Quantum ESPRESSO calculations with PBE gave the net spin moments per atom of the 14 crystals of four elements tabulated below. The mean atomic mass is not calculated but follows from the formula.

```
crystal,structure,mean atomic mass (u),net moment per atom (μB)
MnFeCoNi5,P4/mmm,58,1.33
Mn3Co3As2P,P-6,58,1.05
Fe2Ni2PdIr3,Pmm2,114,0.98
MnCu2GeS4,Pmn2_1,48,0.62
Li2FeNiO4,I-4m2,24,0.46
VAlNi2O6,R3,29,0.40
Sr3Ru2SnO9,P4/mmm,49,0.28
Sr3NbRu2O9,Cmmm,47,0.20
SrCo2AsP,P4/mmm,62,0.17
La2CoCuSb4,P-4m2,111,0.16
Hf2TiVO8,P-42m,49,0.08
Nb2IrRuO8,Cmmm,51,0.08
TiAg2PbO4,I-4m2,67,0.02
Mn2CuAgAs2,P2_1/m,72,0.00
```

MnFeCoNi5 has the largest net spin moment per atom in the table (1.33 μB), Mn2CuAgAs2 the smallest net spin moment per atom (0.00 μB). Knowing the mean atomic mass says little here about the net spin moment per atom. Of the crystals, 3 contain iron. Their mean net spin moment per atom is 0.92 μB, against 0.28 μB for the rest.